# Data set of oxygen vacancies: defect formation energy and maximum gap near the Fermi level

Here you will find 9 oxygen vacancies, each with its defect formation energy and maximum gap near the Fermi level. None of these values are measured. They come from r2SCAN calculations run in GPAW.

```
crystal  crystal structure                                               defect  defect formation energy (eV)  max. gap near the Fermi level (eV)
WMoO6                 P4mm           O vacancy (next to 1 Mo), cell of 31 atoms                         3.245                                 0.6
ZnCdO2                P3m1  O vacancy (next to 3 Cd and 1 Zn), cell of 35 atoms                         2.179                                 1.2
HfSn3O8               Pmmm            O vacancy (site 1 of 4), cell of 23 atoms                         4.703                                 1.3
GeSnO4                Pnc2  O vacancy (next to 1 Ge and 2 Sn), cell of 23 atoms                         4.293                                 1.7
SnSiO4                Cmmm            O vacancy (4-fold site), cell of 23 atoms                         4.061                                 2.8
YNbO4                 C2/c            O vacancy (3-fold site), cell of 23 atoms                         6.497                                 2.9
MgZnO2                R-3m                          O vacancy, cell of 27 atoms                         5.620                                 3.0
Al5HO8              P6_3mc            O vacancy (site 2 of 4), cell of 27 atoms                         7.205                                 3.5
BPO4                   I-4                          O vacancy, cell of 29 atoms                         4.704                                 7.1
```

The maximum gap near the Fermi level ranges from 0.6 eV for the O vacancy in WMoO6 to 7.1 eV for the O vacancy in BPO4. Across the table, a larger maximum gap near the Fermi level tends to go with a higher defect formation energy. The O vacancy in SnSiO4 and the O vacancy in HfSn3O8 go against this tendency. The O vacancy in SnSiO4 has the larger maximum gap near the Fermi level of the two (2.8 eV against 1.3 eV), yet its defect formation energy (4.061 eV) is lower than that of the O vacancy in HfSn3O8 (4.703 eV). Each defect is neutral. Its energy is for atoms taken from or returned to the pure elements.